We report here the density of states near the Fermi level and distance to the site's neighbours of 15 point defects in crystals that contain boron, each calculated with PBEsol in the unnamed code.

| crystal | crystal structure | defect | DOS within 0.4 eV of the Fermi level (states/eV per atom) | mean distance to neighbours (Å) |
|---|---|---|---|---|
| B7P2N5 | R3m | 25% Te | 0.095 | 2.6254 |
| WB3 | R-3m | 25% V | 0.113 | 2.2860 |
| YB4 | P4/mbm | Ga-doped, cell of 40 atoms | 0.126 | 1.9623 |
| AlB2AsP2 | Cm | Si-doped, +3% biaxial strain in the (10-10) plane, cell of 24 atoms | 0.192 | 2.0694 |
| Ru2B3 | P6_3/mmc | 4.17% Ga | 0.224 | 2.0393 |
| NbB | Cmcm | C-doped, cell of 28 atoms | 0.259 | 1.8592 |
| Ta3B4 | Immm | F-doped, cell of 35 atoms | 0.266 | 2.1558 |
| AlMoB | Cmcm | Cl-doped, cell of 30 atoms | 0.272 | 2.1653 |
| VB2 | P6/mmm | Ga-doped, cell of 24 atoms | 0.405 | 1.9262 |
| LaNiBN | P4/nmm | 25% S | 0.426 | 1.9217 |
| W2B | I4/mcm | Bi-doped, cell of 24 atoms | 0.511 | 2.8477 |
| Fe2MoB4 | Immm | Re-doped, cell of 35 atoms | 0.528 | 2.3675 |
| Mn2AlB2 | Cmmm | 10% Pb | 0.603 | 2.5125 |
| Ni2B | I4/mcm | N-doped, cell of 24 atoms | 0.667 | 2.1433 |
| Fe2B | I4/mcm | Ni-doped, cell of 24 atoms | 0.844 | 2.4573 |

In the present data, distance to the site's neighbours and density of states near the Fermi level vary largely independently of each other. Among the crystals listed, the largest distance to the site's neighbours is found for Bi-doped W2B, at 2.8477 Å, while C-doped NbB has the smallest, at 1.8592 Å. For F-doped Ta3B4 and N-doped Ni2B, the distance to the site's neighbours is nearly identical (2.1558 Å, 2.1433 Å), while the density of states near the Fermi level differs clearly (0.266 states/eV per atom, 0.667 states/eV per atom).